For 9 crystals of the NiAs type that contain sulfur I calculated the density and lattice parameter a with rev-vdW-DF2, running the calculations in VASP 6.6.1. The results are in the table that follows. Unlike the other columns, the mean atomic mass follows from the formula alone.

```
crystal  mean atomic mass (u)  density (g/cm³)  a (Å)
PbS                       120            7.414  4.102
FeS                        44            6.019  3.320
CdS                        72            5.802  3.847
SnS                        75            5.033  3.967
AsS                        53            4.718  3.471
GeS                        52            4.275  3.734
ScS                        39            3.593  3.590
BS                         21            3.271  3.043
BeS                        21            2.765  3.293
```

As a tendency, the mean atomic mass and the lattice parameter a rise together in this table. FeS and ScS go against this: with 44 u against 39 u, FeS has the higher mean atomic mass, while its lattice parameter a (3.320 Å) is smaller than that of ScS (3.590 Å). Of all the crystals here, PbS has the largest lattice parameter a (4.102 Å), while BS has the smallest (3.043 Å).